Below you'll find work function and density of states near the Fermi level of 6 films with (11-20) faces, as calculated with revPBE in VASP. Structures came from an earlier relaxation with PBEsol.

```
crystal         crystal structure    film  work function (eV)  DOS within 0.2 eV of the Fermi level (states/eV per atom)
YAl2Ge2(11-20)              P-3m1   8.5 Å               3.874                                                        0.6
NbN(11-20)                WC type  10.3 Å               3.915                                                        0.4
AlCoRh(11-20)                P3m1   5.4 Å               4.345                                                        1.2
Si2GeC(11-20)                 R3m   7.0 Å               4.583                                                        0.2
PdPtTe2(11-20)                R3m   8.0 Å               4.674                                                        0.7
PtTe2(11-20)            CdI2 type  10.1 Å               4.681                                                        0.5
```

The largest work function in the table belongs to PtTe2(11-20) at 4.681 eV, and the smallest to YAl2Ge2(11-20) at 3.874 eV. In this table, work function and density of states near the Fermi level don't appear to be related in any clear way.